For 16 crystals that contain tungsten, the volume per atom and density were calculated with SevenNet-0 in SevenNet 0.13.0 and collected in the table below. The mean atomic mass was not a calculated result. It followed directly from the chemical formula.

```json
[
  {"crystal": "VW7N8", "structure": "P3m1", "volume per atom (Å³)": 10.2, "density (g/cm³)": 14.79, "mean atomic mass (u)": 90.6},
  {"crystal": "W5Mo2N7", "structure": "P-6m2", "volume per atom (Å³)": 10.4, "density (g/cm³)": 13.80, "mean atomic mass (u)": 86.4},
  {"crystal": "WN", "structure": "rock salt", "volume per atom (Å³)": 10.4, "density (g/cm³)": 15.80, "mean atomic mass (u)": 98.9},
  {"crystal": "ZrAlW2C4", "structure": "C2/m", "volume per atom (Å³)": 11.1, "density (g/cm³)": 10.02, "mean atomic mass (u)": 66.7},
  {"crystal": "Li2HfWO6", "structure": "R3", "volume per atom (Å³)": 11.1, "density (g/cm³)": 7.09, "mean atomic mass (u)": 47.2},
  {"crystal": "ZrHfWN3", "structure": "Imm2", "volume per atom (Å³)": 11.4, "density (g/cm³)": 12.03, "mean atomic mass (u)": 82.6},
  {"crystal": "Co2W2CS", "structure": "Pmn2_1", "volume per atom (Å³)": 11.7, "density (g/cm³)": 12.56, "mean atomic mass (u)": 88.3},
  {"crystal": "VW2Si6", "structure": "Fmmm", "volume per atom (Å³)": 13.4, "density (g/cm³)": 8.07, "mean atomic mass (u)": 65.2},
  {"crystal": "W3MoSi8", "structure": "C2/m", "volume per atom (Å³)": 13.7, "density (g/cm³)": 8.82, "mean atomic mass (u)": 72.7},
  {"crystal": "CoW", "structure": "CsCl type", "volume per atom (Å³)": 13.7, "density (g/cm³)": 14.70, "mean atomic mass (u)": 121.4},
  {"crystal": "V5W3Ge", "structure": "Fmm2", "volume per atom (Å³)": 14.4, "density (g/cm³)": 11.26, "mean atomic mass (u)": 97.7},
  {"crystal": "CuIrWMo", "structure": "Pmm2", "volume per atom (Å³)": 14.5, "density (g/cm³)": 15.36, "mean atomic mass (u)": 133.9},
  {"crystal": "TiW2", "structure": "I4/mmm", "volume per atom (Å³)": 15.9, "density (g/cm³)": 14.44, "mean atomic mass (u)": 138.5},
  {"crystal": "WMo", "structure": "P2/m", "volume per atom (Å³)": 16.1, "density (g/cm³)": 14.42, "mean atomic mass (u)": 139.9},
  {"crystal": "TaWMo", "structure": "Cmmm", "volume per atom (Å³)": 16.7, "density (g/cm³)": 15.25, "mean atomic mass (u)": 153.6},
  {"crystal": "TaW", "structure": "P2/m", "volume per atom (Å³)": 17.1, "density (g/cm³)": 17.70, "mean atomic mass (u)": 182.4}
]
```

The volume per atom ranged from 10.2 Å³ for VW7N8 to 17.1 Å³ for TaW. The crystals with the larger volume per atom generally also had the higher mean atomic mass. Not every crystal followed this tendency. VW2Si6, with a volume per atom of 13.4 Å³, had a larger volume per atom than VW7N8 (10.2 Å³), yet its mean atomic mass of 65.2 u was lower than the 90.6 u of VW7N8. The tendency did not hold for W3MoSi8 and WN either. Of the two, W3MoSi8 had the larger volume per atom (13.7 Å³, against 10.4 Å³ for WN), and yet the mean atomic mass of W3MoSi8, 72.7 u, was lower than the 98.9 u of WN.